**Maximum atomic spin moments of crystals of space group C2/m**

PBE calculations performed in FLEUR provide the maximum atomic spin moments of the 12 crystals of space group C2/m collected here. All values refer to crystal structures that had been relaxed with PBEsol in an earlier step. The mean atomic mass is included for reference. It is derived from the formula rather than from the calculations.

| crystal | max. spin moment of an atom (μB) | mean atomic mass (u) |
|---|---|---|
| Ni2Pt3Ru | 0.568 | 134 |
| MnAu | 3.627 | 126 |
| In6FeMo | 2.488 | 105 |
| Co2Rh3Ru | 1.265 | 88 |
| Ni2Rh3Ru | 0.000 | 88 |
| Co3Se4 | 0.123 | 70 |
| Fe2CoNi3Pd2 | 2.947 | 70 |
| Mn3Se2S | 4.093 | 59 |
| Fe4Ni3 | 2.570 | 57 |
| LiCo3O6 | 0.533 | 28 |
| Ti3VO8 | 0.754 | 27 |
| NaVO2 | 1.405 | 26 |

The maximum atomic spin moment ranges from 0.000 μB for Ni2Rh3Ru to 4.093 μB for Mn3Se2S. No clear relation between mean atomic mass and maximum atomic spin moment is apparent in this table. The mean maximum atomic spin moment is 0.611 μB for the 3 crystals that contain ruthenium and 2.060 μB for all other crystals in the table.